Calculated maximum gap near the Fermi level, distance to the site's neighbours and change in volume per atom for point defects in crystals that contain aluminium

We calculated maximum gap near the Fermi level, distance to the site's neighbours and change in volume per atom for 13 point defects in crystals that contain aluminium. The method was r2SCAN, and the program was the unnamed code.

| crystal | crystal structure | defect | max. gap near the Fermi level (eV) | mean distance to neighbours (Å) | change in volume (%) |
|---|---|---|---|---|---|
| ScAl3C3 | P6_3/mmc | Pb-doped, cell of 56 atoms | 0.664 | 2.235 | 1.634 |
| Al2CuAsSe2 | I-4m2 | Br-doped, cell of 30 atoms | 1.119 | 2.735 | 1.212 |
| ZnAlInSe4 | I-4 | As-doped, cell of 35 atoms | 1.594 | 2.488 | -0.117 |
| AlN | rock salt | 3.7% C | 4.955 | 2.026 | 0.663 |
| Al2O3 | R3m | Zn-doped, cell of 35 atoms | 4.775 | 2.102 | 1.077 |
| AlGa2SbAs2 | P3m1 | Cd-doped, cell of 24 atoms | 0.294 | 2.640 | 1.278 |
| AlGa2InSb4 | Pmm2 | 25% Ge | 0.426 | 2.576 | -5.225 |
| AlGaAg2S4 | I-4 | Co-doped, cell of 40 atoms | 0.638 | 2.241 | -0.518 |
| YAlAsP | Pmm2 | 25% Si | 0.299 | 2.375 | -1.527 |
| Al3BN4 | Cmc2_1 | Ge-doped, cell of 64 atoms | 4.191 | 1.871 | 2.037 |
| Sr4TaAlO8 | C2/m | 12.5% N | 2.006 | 2.065 | 1.504 |
| LaAlO3 | R-3c | 7.14% P | 4.194 | 1.729 | -0.495 |
| BaAl2O4 | P6_322 | 8.33% Pb | 2.487 | 2.128 | 2.466 |

Where the maximum gap near the Fermi level is larger, the distance to the site's neighbours is usually smaller. The tendency does not hold for Br-doped Al2CuAsSe2 and YAlAsP with 25% Si. Br-doped Al2CuAsSe2 has a larger maximum gap near the Fermi level (1.119 eV vs. 0.299 eV). Its distance to the site's neighbours is nonetheless larger (2.735 Å vs. 2.375 Å). Averaged over the 3 crystals that contain gallium, the maximum gap near the Fermi level is 0.453 eV. The remaining crystals give 2.628 eV.